We calculated the maximum zone-centre phonon frequency without LO shift and shear modulus of 13 crystals that contain antimony with PET-MAD-S 1.6+D3(BJ). The calculations used UPET. The table gives the results.

| crystal | structure | max. phonon at Γ, no LO shift (cm⁻¹) | shear modulus (GPa) |
|---|---|---|---|
| BiSbBr6 | C2 | 182.9 | 7.1 |
| Sb2Te3 | Pnma | 177.0 | 9.1 |
| BiSbTe3 | Cm | 166.8 | 15.6 |
| Bi2Sb2Te5Se | R3m | 178.9 | 16.6 |
| Sb4Te5Se | C2/m | 181.9 | 17.6 |
| BiSb3Te4S2 | Cm | 230.9 | 17.9 |
| Sb2Te2S | P3m1 | 240.8 | 20.6 |
| Al2InSb3 | I-4m2 | 327.1 | 23.8 |
| Ga3In2Sb5 | I-4m2 | 220.4 | 24.4 |
| Al2SbAs | P-4m2 | 362.8 | 33.4 |
| Al4SbAs3 | Amm2 | 375.9 | 35.9 |
| Al2Ga2SbAs3 | Amm2 | 375.7 | 36.6 |
| SrCa2SbN | P4/mmm | 324.1 | 48.2 |

Maximum zone-centre phonon frequency without LO shift and shear modulus mostly rise together. A higher maximum zone-centre phonon frequency without LO shift usually comes with a higher shear modulus. An exception is BiSbBr6. Its maximum zone-centre phonon frequency without LO shift of 182.9 cm⁻¹ is higher than the 166.8 cm⁻¹ of BiSbTe3. Its shear modulus of 7.1 GPa is lower than the 15.6 GPa of BiSbTe3. Sb2Te2S and Ga3In2Sb5 form another counterexample. The maximum zone-centre phonon frequency without LO shift of Sb2Te2S is higher (240.8 cm⁻¹ against 220.4 cm⁻¹), while its shear modulus is lower (20.6 GPa against 24.4 GPa). The highest maximum zone-centre phonon frequency without LO shift in the table belongs to Al4SbAs3 (375.9 cm⁻¹). The lowest maximum zone-centre phonon frequency without LO shift belongs to BiSbTe3 (166.8 cm⁻¹).